The table below covers 10 crystals with the rock-salt structure. The density and lattice parameter a in it were calculated with PBE, using VASP. The mean atomic mass column is just worked out from the formula of each crystal.

\begin{tabular}{lrrr}
\hline
crystal & mean atomic mass (u) & density (g/cm³) & a (Å) \\
\hline
RbTl & 144.9 & 4.24 & 7.684 \\
CsBr & 106.4 & 3.50 & 7.393 \\
RbBr & 82.7 & 3.16 & 7.029 \\
LaSb & 130.3 & 6.16 & 6.550 \\
YSb & 105.3 & 5.85 & 6.207 \\
HoSe & 122.0 & 8.11 & 5.846 \\
InAs & 94.9 & 6.62 & 5.756 \\
InH & 57.9 & 6.04 & 5.007 \\
HfF & 98.7 & 11.17 & 4.897 \\
NbN & 53.5 & 8.23 & 4.419 \\
\hline
\end{tabular}

There's a tendency here in the other direction. Where the density is higher, the lattice parameter a is usually smaller. Against the trend, RbTl has a higher density than RbBr, 4.24 g/cm³ against 3.16 g/cm³, and a lattice parameter a that is larger, 7.684 Å against 7.029 Å. For HoSe and NbN the density hardly differs (8.11 g/cm³ and 8.23 g/cm³), while the lattice parameter a clearly does (5.846 Å and 4.419 Å).

One thing to keep in mind: PBE volumes usually run slightly large, which pushes the densities slightly low.